### Calculated density, volume per atom and minimum direct gap for crystals that contain arsenic

Values of density, volume per atom and minimum direct gap for 8 crystals that contain arsenic. They were calculated in Quantum ESPRESSO with vdW-DF3-opt2. Unlike the other columns, the mean atomic mass is derived from the formula.

| crystal | density (g/cm³) | volume per atom (Å³) | minimum direct gap (eV) | mean atomic mass (u) |
|---|---|---|---|---|
| Ge2As2O (Cmc2_1) | 4.910 | 21.04 | 0.707 | 62.22 |
| ZnSiSbAs (I2_12_12_1) | 4.888 | 24.64 | 0.252 | 72.54 |
| Al3Ga2InAs6 (P3m1) | 4.501 | 24.12 | 0.167 | 65.40 |
| Ga4AsP3 (P-43m) | 4.398 | 21.08 | 1.118 | 55.84 |
| KAs4IO6 (P6/mmm) | 4.172 | 18.63 | 2.798 | 46.81 |
| BaCaLi2As2 (P-3m1) | 4.085 | 23.11 | 0.882 | 56.86 |
| KAs4BrO6 (P6/mmm) | 3.936 | 18.10 | 3.022 | 42.89 |
| KAs4ClO6 (P6/mmm) | 3.640 | 17.88 | 3.161 | 39.19 |

Volume per atom ranges from 17.88 Å³ for KAs4ClO6 to 24.64 Å³ for ZnSiSbAs. The volume per atom follows the mean atomic mass in most cases. A higher mean atomic mass tends to mean a larger volume per atom. Ge2As2O goes against this: its mean atomic mass is higher than that of Ga4AsP3 (62.22 u against 55.84 u), yet its volume per atom is smaller (21.04 Å³ against 21.08 Å³). Split the table by whether the crystals contain potassium. The 3 that do have a mean volume per atom of 18.20 Å³. The others average 22.80 Å³.

Some of these crystals exist only on paper. Calculations of this kind cannot tell which ones can be made.